# The mean nearest-neighbour distance and density of crystals of four elements from calculation

Calculations with PBE in GPAW gave the mean nearest-neighbour distance and density for 18 crystals of four elements, which are tabulated below. It is known that PBE gives slightly larger volumes than measured, and hence slightly lower densities. Whether every crystal considered here can be synthesised was not addressed by these calculations, and some of them are known only in theory.

```
crystal,mean nearest-neighbour distance (Å),density (g/cm³)
LaCeTa2Se2 (P4mm),2.8796,8.479
CuAu2Pd3Sn6 (P-3m1),2.7542,9.661
Cu2HgSiTe4 (I-4),2.6225,6.219
LiBe2GePb (P4/nmm),2.5627,5.936
GaCd2CuSe4 (I-42m),2.5199,5.373
Li2GaInSe4 (Pm),2.4548,4.167
ZrTaAlC (P-3m1),2.3992,8.161
In2BAs2P (I-4m2),2.3856,5.145
Hf3Nb3Al2C4 (P-3m1),2.3363,8.778
HfTa2SiC2 (P3m1),2.3020,11.972
Ba2NaLiH6 (Fm-3m),2.1707,3.679
Ba2ZrTiO6 (P4mm),2.1574,5.940
MgZn2SnO4 (C2/m),2.1416,5.731
V7WCN5 (Amm2),2.0214,7.387
LaPt2B2C (I4/mmm),1.9673,11.402
LaRh2B2C (I4/mmm),1.9562,7.962
SrAl2Cu2O6 (I4/mcm),1.8519,3.792
LuNi2B2C (I4/mmm),1.8486,8.509
```

We found no systematic connection between the density and the mean nearest-neighbour distance here. Among these crystals, the mean nearest-neighbour distance was largest for LaCeTa2Se2, with 2.8796 Å, and smallest for LuNi2B2C, with 1.8486 Å.